### Memo on lattice parameter c, effective hole mass and lattice parameter b of crystals of space group P1 that contain nitrogen

Below are the lattice parameter c, effective hole mass and lattice parameter b for 6 crystals of space group P1 that contain nitrogen. All values come from PBE calculations that I ran in GPAW.

```
crystal       c (Å)  hole mass (mₑ)  b (Å)
HfSi2GeN4O2   5.549           1.554   5.55
HfSiGe2N4O2   5.744           3.774   5.74
Zn4Si2GeSnN8  6.497           0.625   5.48
Mg4Si3GeN8    6.550           1.595   5.38
Mg4SiGe3N8    6.634           1.809   5.50
Si9Ge3N16     7.967           1.509   7.95
```

Within this table, the effective hole mass does not follow the lattice parameter c in either direction. Si9Ge3N16 has the largest lattice parameter c in the table, at 7.967 Å, and HfSi2GeN4O2 the smallest lattice parameter c, at 5.549 Å.